The distance to the site's neighbours, change in volume per atom and substitution energy of point defects in crystals that contain cobalt

In this section we look at 8 point defects in crystals that contain cobalt, whose distance to the site's neighbours, change in volume per atom and substitution energy were calculated with PBEsol in the unnamed plane-wave code and are given in the table below.

| crystal | crystal structure | defect | mean distance to neighbours (Å) | change in volume (%) | substitution energy (eV) |
|---|---|---|---|---|---|
| CoSi2 | fluorite | Ti-doped, cell of 24 atoms | 2.5233 | 3.375 | 1.757 |
| FeCoNiPt | Pmmm | Ag-doped, cell of 32 atoms | 2.6525 | 1.672 | 0.878 |
| CoNi4Ru3 | P2/m | Cu-doped, cell of 32 atoms | 2.5675 | 0.315 | 0.434 |
| Mn2Fe2Co | I4mm | Cu-doped, cell of 25 atoms | 2.4700 | −0.503 | 0.346 |
| TiAlCo2 | Heusler | Ga-doped, cell of 32 atoms | 2.5044 | −0.051 | 0.287 |
| CoNiPt2Si4 | Pm | Fe-doped, cell of 32 atoms | 2.5014 | −0.234 | −0.024 |
| CoSi | CsCl type | Cu-doped, cell of 32 atoms | 2.4883 | 0.007 | −0.101 |
| Co | fcc | Be-doped, cell of 27 atoms | 2.4432 | −0.982 | −0.258 |

The distance to the site's neighbours is largest for Ag-doped FeCoNiPt, where it reaches 2.6525 Å, and smallest for Be-doped Co, where it comes to 2.4432 Å. On the whole, crystals with a larger distance to the site's neighbours also tend to have a larger change in volume per atom, although the trend is not without exceptions.

Looking closely, Ag-doped FeCoNiPt and Ti-doped CoSi2 do not fit the pattern. The distance to the site's neighbours is 2.6525 Å for Ag-doped FeCoNiPt and 2.5233 Å for Ti-doped CoSi2, while the change in volume per atom is 1.672 % for Ag-doped FeCoNiPt and 3.375 % for Ti-doped CoSi2, so the change in volume per atom of Ag-doped FeCoNiPt is smaller. For the 3 crystals that contain nickel, the mean distance to the site's neighbours is 2.5738 Å, and for all the others it is 2.4858 Å. The energies listed are those of neutral defects, where atoms are exchanged with the pure elements.